Formation energy and maximum zone-centre phonon frequency without LO shift of crystals that contain carbon

In this section I turn to 11 crystals that contain carbon. Their formation energy and maximum zone-centre phonon frequency without LO shift, as listed below, come from calculations with SevenNet-l3i5 that I carried out in SevenNet 0.13.0.

```
crystal     structure  formation energy (eV/atom)  max. phonon at Γ, no LO shift (cm⁻¹)
RbZnCO3F        P-6m2                     -1.6729                                  1437
Zr2NbCN2         Imm2                     -1.2698                                   574
TaV2MoCN3        P3m1                     -0.6587                                   723
ZrVC              R3m                     -0.4846                                   603
ZrVC2          P4/mmm                     -0.3766                                   619
Nb3Al2W3C4       P3m1                     -0.2293                                   633
WMo2C3          P-6m2                     -0.1976                                   716
MoC           WC type                     -0.1854                                   506
NbVSi3C5         P3m1                     -0.0461                                   830
TaWC2           P-3m1                      0.0214                                   516
SiSn3C4         P-43m                      0.5712                                   660
```

Between maximum zone-centre phonon frequency without LO shift and formation energy the table shows no evident connection.